Table of change in volume per atom and density of states near the Fermi level for point defects in crystals that contain tantalum

I ran PBEsol calculations in the unnamed plane-wave code for 10 point defects in crystals that contain tantalum, and the table gives their change in volume per atom and density of states near the Fermi level.

```
crystal     crystal structure                      defect  change in volume (%)  DOS within 0.4 eV of the Fermi level (states/eV per atom)
Ta2W2Si7Ge                 Cm                    14.3% As                  1.52                                                       0.27
TaSi2                  P6_222                    16.7% Hf                  1.49                                                       0.27
Ta3B4                    Immm   C-doped, cell of 35 atoms                 -0.46                                                       0.28
TaC                 rock salt  Ga-doped, cell of 54 atoms                 -0.14                                                       0.29
ZrTa4C5                  R-3m   N-doped, cell of 40 atoms                 -0.27                                                       0.29
HfTa4C5                  R-3m                       20% N                 -0.58                                                       0.29
TiTaCN                    R3m  Nb-doped, cell of 28 atoms                  0.01                                                       0.32
Ta2GaC               P6_3/mmc  Hg-doped, cell of 32 atoms                  1.26                                                       0.36
Ta3Nb2VC3                P3m1  Hf-doped, cell of 36 atoms                  0.53                                                       0.45
TiTaAl2                P4/mmm  Ga-doped, cell of 32 atoms                 -0.22                                                       0.61
```

Knowing the change in volume per atom of a crystal in this set says little about its density of states near the Fermi level.